The calculations used PBE as implemented in the unnamed code. They were carried out for 18 crystals of space group P6/mmm that contain hydrogen. The table gives the resulting densities. Mean atomic masses come from the formulas alone. No calculation was needed for them.

```
crystal	density (g/cm³)	mean atomic mass (u)
TaH	11.5	91
HfH3	7.7	45
Zn2H	5.2	44
InH3	5.1	29
GaH	5.0	35
In2SiH2	5.0	52
MgWH5	4.3	30
ZrH4	4.2	19
LaH	4.0	70
Ca3GeBiH4	3.0	45
TiH5	2.9	9
MoH8	2.9	12
GaH3	2.6	18
MgB2H	2.3	12
AlH4	1.2	6
AlH3	1.2	8
NaCa2H2	1.1	21
NaBe5H	0.8	10
```

Where the mean atomic mass is higher, the density is mostly higher too. NaCa2H2 and TiH5 go against this tendency. NaCa2H2 has the higher mean atomic mass, 21 u against 9 u. Yet its density is lower, 1.1 g/cm³ against 2.9 g/cm³. Despite heavier atoms, NaCa2H2 has the lower density. This follows from its volume per atom of 30.87 Å³. The corresponding value for TiH5 is 5.11 Å³. The volume ratio exceeds the mass ratio. Sorted by density, the table starts with NaBe5H at 0.8 g/cm³. It ends with TaH at 11.5 g/cm³. In the series AlH3 1.2 g/cm³, GaH3 2.6 g/cm³, InH3 5.1 g/cm³, one element moves down its group. The density rises at each step.